Listed below are 14 crystals of two elements with their formation energy, mean nearest-neighbour distance and maximum zone-centre phonon frequency without LO shift. All values were computed with PET-OMAD-S using UPET.

```
crystal               formation energy (eV/atom)  mean nearest-neighbour distance (Å)  max. phonon at Γ, no LO shift (cm⁻¹)
Zn2Si (antifluorite)                      0.0998                                2.518                                233.12
Si3Ge11 (R3m)                             0.0086                                2.419                                389.03
NbAu2 (I4/mmm)                           -0.1199                                2.812                                201.71
Ge11Sn3 (Cm)                              0.0302                                2.495                                266.34
Re3Sn (Pm-3n)                             0.6172                                2.581                                218.38
TaRu (CsCl type)                         -0.2960                                2.718                                166.32
Ag9Pd5 (P3m1)                             0.0039                                2.787                                213.32
In2Cu (I4/mcm)                           -0.0128                                2.751                                165.87
NbMo2 (Fmmm)                             -0.0483                                2.703                                227.05
Al2Cu (I4/mcm)                           -0.1705                                2.510                                318.15
Na2Se (antifluorite)                     -1.0395                                2.937                                173.25
LiZn (Fd-3m)                             -0.2042                                2.622                                410.72
HfSi (Cmmm)                              -0.5308                                2.695                                331.04
AlRu (CsCl type)                         -0.6292                                2.576                                316.64
```

- The mean nearest-neighbour distance ranges from 2.419 Å for Si3Ge11 to 2.937 Å for Na2Se.
- The table shows a broad inverse relation between mean nearest-neighbour distance and maximum zone-centre phonon frequency without LO shift: a larger mean nearest-neighbour distance usually accompanies a lower maximum zone-centre phonon frequency without LO shift.
- The trend does not hold for LiZn relative to Ge11Sn3: mean nearest-neighbour distance 2.622 Å against 2.495 Å, maximum zone-centre phonon frequency without LO shift 410.72 cm⁻¹ against 266.34 cm⁻¹. The crystal with the larger mean nearest-neighbour distance thus has the higher maximum zone-centre phonon frequency without LO shift.
- Although NbMo2 and HfSi nearly agree in mean nearest-neighbour distance, at 2.703 Å and 2.695 Å, their values of maximum zone-centre phonon frequency without LO shift are distinct: 227.05 cm⁻¹ and 331.04 cm⁻¹.